This table collects 9 crystals with the half-Heusler structure that contain arsenic. Their lattice parameter a and density were calculated with GPAW at the PBEsol level.

\begin{tabular}{lrr}
\hline
crystal & a (Å) & density (g/cm³) \\
\hline
KZnAs & 6.69 & 3.973 \\
ZnInAs & 6.50 & 6.163 \\
NaZnAs & 6.24 & 4.467 \\
LiCdAs & 6.23 & 5.329 \\
ZnAuAs & 6.12 & 9.776 \\
LiZnAs & 5.89 & 4.785 \\
ZrCoAs & 5.77 & 7.788 \\
GaNiAs & 5.67 & 7.395 \\
NbFeAs & 5.64 & 8.282 \\
\hline
\end{tabular}

The largest lattice parameter a in this set belongs to KZnAs (6.69 Å). The smallest belongs to NbFeAs (5.64 Å). There is a general trend in the table for the lattice parameter a to be smaller where the density is higher. The trend does not hold for ZnAuAs and GaNiAs. ZnAuAs has a higher density than GaNiAs (9.776 g/cm³ and 7.395 g/cm³). Its lattice parameter a of 6.12 Å is still larger than the 5.67 Å of GaNiAs. ZnInAs likewise does not follow the tendency when set against LiZnAs. With 6.163 g/cm³, its density is higher than the 4.785 g/cm³ of LiZnAs, while its lattice parameter a is larger, at 6.50 Å compared with 5.89 Å. Take LiZnAs 5.89 Å, NaZnAs 6.24 Å, KZnAs 6.69 Å: a single element moves down its group from one entry to the next, and the lattice parameter a goes up every time. If you split the table, the 5 crystals that contain zinc come to a mean lattice parameter a of 6.29 Å, compared with 5.83 Å for the rest.